**Computed volume per atom and density for a set of crystals with the fcc structure**

The table below lists the volume per atom and density of 10 crystals with the fcc structure, calculated with PBE+SOC in the unnamed plane-wave code.

| crystal | volume per atom (Å³) | density (g/cm³) |
|---|---|---|
| Cs | 116.55 | 1.89 |
| Rb | 92.04 | 1.54 |
| Ba | 63.56 | 3.59 |
| Sr | 54.62 | 2.66 |
| Sc | 24.64 | 3.03 |
| As | 19.35 | 6.43 |
| Ta | 18.80 | 15.98 |
| W | 16.49 | 18.51 |
| Re | 15.03 | 20.57 |
| Cr | 11.88 | 7.27 |

At 116.55 Å³, the volume per atom of Cs is the largest in the set. At the other end, Cr has a volume per atom of 11.88 Å³. Sorting the table by volume per atom shows the density generally decreasing, with some exceptions.

For W and Cr the pattern is reversed: W has the larger volume per atom (16.49 Å³ vs 11.88 Å³) but the higher density (18.51 g/cm³ vs 7.27 g/cm³). Density is the mean atomic mass divided by the volume per atom, so W can be denser than Cr despite its larger volume per atom. Its atoms average 183.8 u, compared with 52.0 u for Cr.